The band gaps were calculated for 10 crystals that contain indium. The method is PBE. The program is CP2K 2026.2. The crystal structures were relaxed beforehand with a different method, PBEsol. Mean atomic mass is fixed by the formula. It is not an output of the calculations.

| crystal | mean atomic mass (u) | band gap (eV) |
|---|---|---|
| InSbTe2 (I4/mcm) | 122.94 | 0.0 |
| In4SbAsP2 (Pm) | 89.74 | 0.0 |
| In3PN2 (P3m1) | 67.24 | 0.0 |
| Ga4In3Sb7 (R3m) | 105.41 | 0.0 |
| GaInSe2 (I222) | 85.62 | 0.0 |
| GaIn2N3 (I4/mmm) | 56.90 | 0.2 |
| Al2Ga3In3As8 (Pm) | 75.44 | 0.3 |
| YSc4In2N7 (Cm) | 42.60 | 0.9 |
| Sc5AlIn2N8 (P2) | 37.09 | 1.3 |
| Ga5InN6 (P31m) | 45.62 | 1.4 |

The mean band gap is 0.8 eV for the crystals that contain nitrogen. There are 5 of them. The mean for all other crystals is 0.1 eV. Crystals with a larger band gap mostly have a lower mean atomic mass. Al2Ga3In3As8 is an exception. Its band gap is larger than that of In3PN2 (0.3 eV against 0.0 eV). But its mean atomic mass is higher: 75.44 u against 67.24 u.